**Calculated volume per atom, formation energy and density for crystals that contain indium**

We run PBEsol calculations in VASP 6.6.1 on 9 crystals that contain indium and collect their volume per atom, formation energy and density in the table below.

```
crystal,volume per atom (Å³),formation energy (eV/atom),density (g/cm³)
AlInO2 (P6_3/mmc),11.738,-2.251,6.147
In2PBr (Ima2),26.680,-0.196,5.298
GaIn4As5 (Cm),27.192,-0.210,5.518
Al3InO6 (Pc),9.204,-2.679,5.263
Al4In2As3N3 (Cm),17.405,-0.448,4.805
Y3Sc2InN6 (P3m1),12.958,-1.574,5.932
GaIn2Se3 (P-3m1),23.162,-0.419,6.408
TaInSeS (Pmm2),21.712,-0.794,7.778
Ga2In4Sb2AsP3 (Cm),26.683,-0.151,5.238
```

If we compare any two crystals, the one with the higher formation energy most often has the larger volume per atom as well. Take In2PBr and GaIn4As5. The formation energy of In2PBr is higher, -0.196 eV/atom against -0.210 eV/atom, but its volume per atom, 26.680 Å³, is smaller than that of GaIn4As5, 27.192 Å³. Group the 3 crystals that contain aluminium together, and their mean formation energy comes to -1.793 eV/atom. The rest come to -0.557 eV/atom. Whether all of these crystals can be made is something these calculations do not show. A few exist only on paper.